This table holds the calculated band gaps of 15 crystals of two elements. The calculations were done in the unnamed code at the HSE03 level. All calculations start from structures relaxed beforehand with PBE+D3(BJ). Keep in mind that the mean atomic mass comes from the chemical formula, not from the calculations.

```
crystal           mean atomic mass (u)  band gap (eV)
ZnCl2 (R-3m)                     45.43            5.5
CdCl2 (R-3m)                     61.10            4.6
V2O5 (Pmmn)                      25.98            3.0
NiO2 (P-3m1)                     30.23            2.1
PbO (P4/nmm)                    111.60            1.8
HfS2 (CdI2 type)                 80.87            1.5
BP (wurtzite)                    20.89            1.4
WS2 (R3m)                        82.65            1.3
BP (P-6m2)                       20.89            0.8
ZrI5 (Cmcm)                     120.95            0.0
IrS2 (P6_3/mmc)                  85.45            0.0
ZrP5 (Cmcm)                      41.02            0.0
BP (WC type)                     20.89            0.0
VSe2 (CdI2 type)                 69.63            0.0
BP (P6_3/mmc)                    20.89            0.0
```

Knowing the band gap of a crystal here does not tell you much about its mean atomic mass.